This entry gives the calculated volume per atom and density for 9 crystals that contain nitrogen, obtained with PW91 in VASP.

```
crystal	volume per atom (Å³)	density (g/cm³)
YScAl2N4 (Pmm2)	10.933	4.6
ZnGeN2 (P3m1)	11.978	5.8
ZnGeN2 (Pna2_1)	11.737	5.9
TiMoCN (P3m1)	10.331	6.8
ZrTiMo4N6 (P-3m1)	10.387	8.1
InN (rock salt)	13.049	8.2
MoN (NiAs type)	10.089	9.0
ZrHfMo4N6 (P-3m1)	10.749	9.5
HfRuN2 (P-6m2)	11.061	11.5
```

InN shows the largest volume per atom in the table, at 13.049 Å³, while MoN shows the smallest volume per atom, at 10.089 Å³. The density and the volume per atom show no clear relation in this table. A crystal's density is the ratio of its mean atomic mass to its volume per atom. For masses in u and volumes in Å³, the factor 1.6605 converts this ratio to g/cm³.